Densities of crystals that contain cobalt

The values in the following table, the densities of 10 crystals that contain cobalt, were obtained from r2SCAN+SOC calculations in the unnamed code. Unlike the other columns, the mean atomic mass is not calculated but taken from the chemical formula.

| crystal | mean atomic mass (u) | density (g/cm³) |
|---|---|---|
| AlCo (P2_13) | 43 | 6.066 |
| AlCo (CsCl type) | 43 | 6.338 |
| CoSi (Pnma) | 44 | 6.365 |
| Y2Ga8Co (P4/mmm) | 72 | 6.766 |
| CeCo2Si2 (I4/mmm) | 63 | 6.984 |
| ZrTaCo4Si4 (Cmmm) | 62 | 8.020 |
| CoTe (NiAs type) | 93 | 8.976 |
| Ta2Al3Co (R-3m) | 84 | 9.565 |
| Co2Sn3Pb (Fmm2) | 114 | 10.115 |
| CoPtO2 (R-3m) | 72 | 11.604 |

On the whole, the density is higher where the mean atomic mass is higher, although the rule is not strict. CoTe and CoPtO2 provide a counterexample. The mean atomic mass of CoTe is higher (93 u against 72 u), but the density of CoTe is lower (8.976 g/cm³ against 11.604 g/cm³). Comparing CoTe with CoPtO2, the heavier atoms of CoTe would by themselves raise its density, but they occupy more room, 17.25 Å³ per atom against 10.23 Å³. As density is the mean atomic mass over the volume per atom, this difference in volume is what makes CoTe the less dense of the two.